Volume per atom, density of states near the Fermi level and Fermi velocity in a set of crystals of space group P3m1

For 7 crystals of space group P3m1, the volume per atom, density of states near the Fermi level and Fermi velocity were obtained from LDA calculations carried out with GPAW, and the results are collected in the following table. The mean atomic mass is not a result of the calculations but follows directly from the chemical formula.

| crystal | volume per atom (Å³) | DOS within 0.2 eV of the Fermi level (states/eV per atom) | mean atomic mass (u) | mean Fermi velocity (×10⁵ m/s) |
|---|---|---|---|---|
| Ge2PbC | 18.6 | 0.5 | 91.1 | 7.10 |
| AuPdSnSb | 20.8 | 0.4 | 136.0 | 8.74 |
| GePbTeC | 20.5 | 0.2 | 104.9 | 12.53 |
| NbMoSiC | 12.7 | 0.7 | 57.2 | 2.77 |
| TaSiC2 | 11.9 | 0.5 | 58.3 | 3.22 |
| CoCuAuSn | 16.1 | 0.6 | 109.5 | 3.52 |
| HfTeSe | 25.3 | 0.2 | 128.4 | 4.69 |

As a rule, those crystals whose volume per atom is larger also have a mean atomic mass that is higher. An exception is Ge2PbC compared with CoCuAuSn. Its volume per atom is larger: 18.6 Å³ versus 16.1 Å³. Its mean atomic mass is lower: 91.1 u versus 109.5 u. For the 4 crystals that contain carbon, the volume per atom averages 15.9 Å³. The other crystals have a mean value of 20.7 Å³. The volume per atom ranges from 11.9 Å³ for TaSiC2 to 25.3 Å³ for HfTeSe. Whether each of these crystals can actually be made is not settled by such calculations, and some are known only on paper.